## Volume per atom and density in crystals of space group R3m that contain phosphorus

For 10 crystals of space group R3m that contain phosphorus, the volume per atom and density were calculated with SevenNet-0 using SevenNet 0.13.0, and the results are collected in the following table. While the other quantities were calculated, the mean atomic mass is obtained simply from the formula.

| crystal | mean atomic mass (u) | volume per atom (Å³) | density (g/cm³) |
|---|---|---|---|
| NiAgPCl | 58 | 16.357 | 5.9 |
| HgRuBiP | 135 | 22.733 | 9.9 |
| AlGa6As5P2 | 63 | 22.861 | 4.6 |
| Al7Sb2P5 | 42 | 22.890 | 3.0 |
| Ga7Sb2P5 | 63 | 22.917 | 4.6 |
| Al3In5P8 | 56 | 24.163 | 3.9 |
| Al2In2AsP3 | 56 | 24.218 | 3.9 |
| Ga2In2As3P | 78 | 25.812 | 5.0 |
| GaIn4Sb2P3 | 87 | 29.035 | 4.9 |
| In7Sb2P5 | 86 | 29.104 | 4.9 |

Of all the entries, Al7Sb2P5 shows the lowest density and HgRuBiP the highest, with values of 3.0 g/cm³ and 9.9 g/cm³ respectively. As a rule, though not without exceptions, the crystals whose density is higher are also those whose mean atomic mass is higher.

Not every pair follows this rule. With 5.9 g/cm³ against 4.9 g/cm³, NiAgPCl has a higher density than GaIn4Sb2P3, but its mean atomic mass is lower: 58 u compared with 87 u. The atoms of GaIn4Sb2P3 occupy more room than those of NiAgPCl, at 29.035 Å³ against 16.357 Å³ per atom. This is why GaIn4Sb2P3 is less dense even though its atoms are heavier.